Listed here are 10 crystals with the zinc-blende structure that contain silicon together with their band gap and lattice parameter a, each obtained from an r2SCAN calculation in VASP 6.6.1.

```
crystal  band gap (eV)   a (Å)
SiC               1.72  4.3552
SiGe              0.78  5.5536
SiSn              0.77  6.0152
RuSi              0.37  5.2854
TiSi              0.34  5.7951
GaSi              0.00  5.5975
PtSi              0.00  5.3904
NbSi              0.00  5.7522
CoSi              0.00  5.0510
PdSi              0.00  5.4120
```

No consistent pattern links the lattice parameter a to the band gap among these crystals.